### Calculated lattice parameter c and elastic constant C13 of crystals of the WC type

Listed below are 6 crystals of the WC type together with their lattice parameter c and elastic constant C13. These quantities were computed at the LDA level, and SIESTA was used for all calculations.

| crystal | c (Å) | C13 (GPa) |
|---|---|---|
| SnS | 3.750 | 49.6 |
| ZrS | 3.412 | 118.6 |
| HfS | 3.382 | 135.8 |
| TaN | 2.850 | 175.4 |
| NbN | 2.846 | 158.3 |
| MoN | 2.816 | 253.9 |

Among the crystals considered, MoN has the highest elastic constant C13, at 253.9 GPa, while the lowest elastic constant C13, 49.6 GPa, is obtained for SnS. In most cases, the lattice parameter c is smaller where the elastic constant C13 is higher. A deviation is observed for TaN compared with NbN. Its elastic constant C13 is higher (175.4 GPa against 158.3 GPa), but its lattice parameter c (2.850 Å) is larger than that of NbN (2.846 Å). The 3 crystals that contain sulfur have a mean elastic constant C13 of 101.3 GPa, compared with 195.9 GPa for the others.